**Gap between filled and empty levels, distance to the site's neighbours and change in volume per atom of point defects in crystals that contain oxygen**

The table lists gap between filled and empty levels, distance to the site's neighbours and change in volume per atom for 11 point defects in crystals that contain oxygen, all calculated with r2SCAN in the unnamed code.

```
crystal,crystal structure,defect,gap between filled and empty levels (eV),mean distance to neighbours (Å),change in volume (%)
Ba2ZrHfO6,P4/mmm,8.33% F,0.00,2.259,1.02
ZrO2,Pca2_1,25% Ca,0.00,2.366,6.25
HfSiO4,I4_1/amd,"Ba-doped, cell of 48 atoms",0.15,2.479,4.32
BaGeB2O6,R-3,25% Al,3.96,1.769,4.31
Sr3SiO,Pnma,12.5% P,0.00,2.804,4.58
WSnO5,Cm,"Hf-doped, cell of 42 atoms",2.49,2.053,-0.15
LaVO4,I4_1/amd,25% W,0.00,1.789,1.82
ThHf2O6,P-31m,2.78% N,1.72,2.245,0.36
Sr2TiO4,I4/mmm,12.5% Se,2.23,3.003,28.38
SiO2,P3_221,4.17% Li,0.48,1.837,0.59
LiNbO2,P6_3/mmc,"Br-doped, cell of 32 atoms",0.00,2.990,31.20
```

Where the change in volume per atom is larger, the distance to the site's neighbours tends to be larger as well. The trend fails for BaGeB2O6 with 25% Al and ThHf2O6 with 2.78% N. Although the change in volume per atom of BaGeB2O6 with 25% Al is larger (4.31 %, against 0.36 %), its distance to the site's neighbours is smaller, at 1.769 Å against 2.245 Å. Of all entries, Sr2TiO4 with 12.5% Se shows the largest distance to the site's neighbours (3.003 Å) and BaGeB2O6 with 25% Al the smallest (1.769 Å). Although Ba-doped HfSiO4 and BaGeB2O6 with 25% Al are close in change in volume per atom, at 4.32 % and 4.31 %, their distances to the site's neighbours of 2.479 Å and 1.769 Å are well apart.